Shear modulus, bulk modulus, formation energy and mean nearest-neighbour distance of crystals of space group Cm

Calculated shear modulus, bulk modulus, formation energy and mean nearest-neighbour distance for 15 crystals of space group Cm. Method: PET-OMat-S+D3(BJ). Code: UPET.

```
crystal	shear modulus (GPa)	bulk modulus (GPa)	formation energy (eV/atom)	mean nearest-neighbour distance (Å)
TaNb2Bi3	40	125	0.411	2.85
ZnCd5SeS5	18	59	-0.680	2.48
WMo2Se6	35	55	-0.641	2.53
GaIn4Sb2P3	26	54	-0.109	2.54
AlGaIn4Sb6	20	45	-0.032	2.73
Hg4Te3Se	11	39	-0.095	2.76
Hf3SeS5	26	38	-1.644	2.54
Cd3PbSe4	10	32	-0.480	2.68
BiSb3Te3Se3	17	31	-0.249	2.93
Al3Ga2InSe4S2	17	30	-0.654	2.42
Bi4AsTe2Se2Br	15	30	-0.266	2.89
GaIn5Se5S	16	28	-0.511	2.58
AlGaInSe2S	16	27	-0.630	2.43
Ga3Te2Se	14	23	-0.378	2.53
Ta2Br5Cl3	9	17	-1.323	2.48
```

Crystals with a higher formation energy mostly have a larger mean nearest-neighbour distance too. Not without exceptions. Not all pairs follow. For AlGaInSe2S, formation energy is -0.630 eV/atom and mean nearest-neighbour distance is 2.43 Å. For Hf3SeS5, formation energy is -1.644 eV/atom and mean nearest-neighbour distance is 2.54 Å. So the higher formation energy comes with the smaller mean nearest-neighbour distance here. The mean nearest-neighbour distance of BiSb3Te3Se3 is the largest here, 2.93 Å. That of Al3Ga2InSe4S2 is the smallest, 2.42 Å.